Below are the density of states near the Fermi level, outward shift of the neighbours and maximum shift of a host atom of 10 lithium vacancies, obtained from PBE calculations in VASP.

| crystal | crystal structure | defect | DOS within 0.4 eV of the Fermi level (states/eV per atom) | mean outward shift of neighbours (Å) | max. shift of a host atom (Å) |
|---|---|---|---|---|---|
| Li5Sn2 | R-3m | Li vacancy (next to 5 Li and 3 Sn), cell of 27 atoms | 0.204 | -0.150 | 0.227 |
| Li2LaAl | Heusler | Li vacancy, cell of 31 atoms | 0.516 | -0.056 | 0.220 |
| Li2Mg4NiPt | R-3m | Li vacancy, cell of 31 atoms | 0.417 | -0.113 | 0.142 |
| LiAl2Ni | Heusler | Li vacancy, cell of 31 atoms | 0.274 | -0.108 | 0.108 |
| Li2Zn | R3m | Li vacancy (site 1 of 2), cell of 26 atoms | 0.390 | -0.034 | 0.096 |
| LiGa4Ru | P4/mmm | Li vacancy, cell of 23 atoms | 0.396 | -0.063 | 0.089 |
| Li2CuS2 | P-4m2 | Li vacancy (site 1 of 2), −1.5% biaxial strain in the (001) plane, cell of 29 atoms | 0.560 | 0.034 | 0.084 |
| LiHg | CsCl type | Li vacancy, cell of 31 atoms | 0.331 | -0.068 | 0.068 |
| LiMg | Amm2 | Li vacancy, −1.5% biaxial strain in the (10-10) plane, cell of 31 atoms | 0.454 | -0.009 | 0.063 |
| LiPdPt6 | P4/mmm | Li vacancy, cell of 31 atoms | 1.107 | -0.025 | 0.026 |

Ordered by outward shift of the neighbours, the crystals fall roughly into the same order of density of states near the Fermi level. One departure from this trend concerns the Li vacancy in Li2Zn and the Li vacancy in Li2Mg4NiPt. Although the outward shift of the neighbours of the Li vacancy in Li2Zn is larger (-0.034 Å versus -0.113 Å), its density of states near the Fermi level is lower (0.390 states/eV per atom versus 0.417 states/eV per atom).